Calculated surface energy, work function, mean nearest-neighbour distance and density of states near the Fermi level across films that contain tantalum

For 8 films that contain tantalum, the surface energy, work function, mean nearest-neighbour distance and density of states near the Fermi level listed here were calculated with r2SCAN, using the unnamed code.

```json
[
  {"crystal": "Ta8W(100)", "crystal structure": "I4/mmm", "film": "9.8 Å", "surface energy (J/m²)": 2.7, "work function (eV)": 3.801, "mean nearest-neighbour distance (Å)": 2.7480, "DOS within 0.2 eV of the Fermi level (states/eV per atom)": 0.87},
  {"crystal": "Ta4W(100)", "crystal structure": "I4/m", "film": "7.3 Å", "surface energy (J/m²)": 3.2, "work function (eV)": 4.041, "mean nearest-neighbour distance (Å)": 2.7147, "DOS within 0.2 eV of the Fermi level (states/eV per atom)": 0.89},
  {"crystal": "Ta8Pt(100)", "crystal structure": "I4/mmm", "film": "4.8 Å", "surface energy (J/m²)": 3.3, "work function (eV)": 3.687, "mean nearest-neighbour distance (Å)": 2.7108, "DOS within 0.2 eV of the Fermi level (states/eV per atom)": 1.02},
  {"crystal": "TaPd8(100)", "crystal structure": "I4/mmm", "film": "12.4 Å", "surface energy (J/m²)": 1.9, "work function (eV)": 4.675, "mean nearest-neighbour distance (Å)": 2.6947, "DOS within 0.2 eV of the Fermi level (states/eV per atom)": 0.79},
  {"crystal": "Ta2NbW5(100)", "crystal structure": "I4/mmm", "film": "4.5 Å", "surface energy (J/m²)": 3.2, "work function (eV)": 4.666, "mean nearest-neighbour distance (Å)": 2.6383, "DOS within 0.2 eV of the Fermi level (states/eV per atom)": 1.18},
  {"crystal": "TaAsP(010)", "crystal structure": "C2/m", "film": "10.0 Å", "surface energy (J/m²)": 1.9, "work function (eV)": 4.705, "mean nearest-neighbour distance (Å)": 2.4447, "DOS within 0.2 eV of the Fermi level (states/eV per atom)": 0.25},
  {"crystal": "Ta2C(10-10)", "crystal structure": "CdI2 type", "film": "16.1 Å", "surface energy (J/m²)": 3.9, "work function (eV)": 3.711, "mean nearest-neighbour distance (Å)": 2.1633, "DOS within 0.2 eV of the Fermi level (states/eV per atom)": 0.51},
  {"crystal": "TaMoO4(100)", "crystal structure": "Cmmm", "film": "10.4 Å", "surface energy (J/m²)": 1.0, "work function (eV)": 4.175, "mean nearest-neighbour distance (Å)": 1.9619, "DOS within 0.2 eV of the Fermi level (states/eV per atom)": 0.45}
]
```

Across the table, the work function is largest for TaAsP(010) (4.705 eV) and smallest for Ta8Pt(100) (3.687 eV). As a rule, the surface energy tends to be lower where the work function is larger. For TaPd8(100), the work function of 4.675 eV exceeds the 4.175 eV of TaMoO4(100), yet its surface energy is higher, 1.9 J/m² against 1.0 J/m², contrary to the trend. Although TaPd8(100) and Ta2NbW5(100) are almost alike in work function, at 4.675 eV and 4.666 eV, their surface energies of 1.9 J/m² and 3.2 J/m² are clearly apart.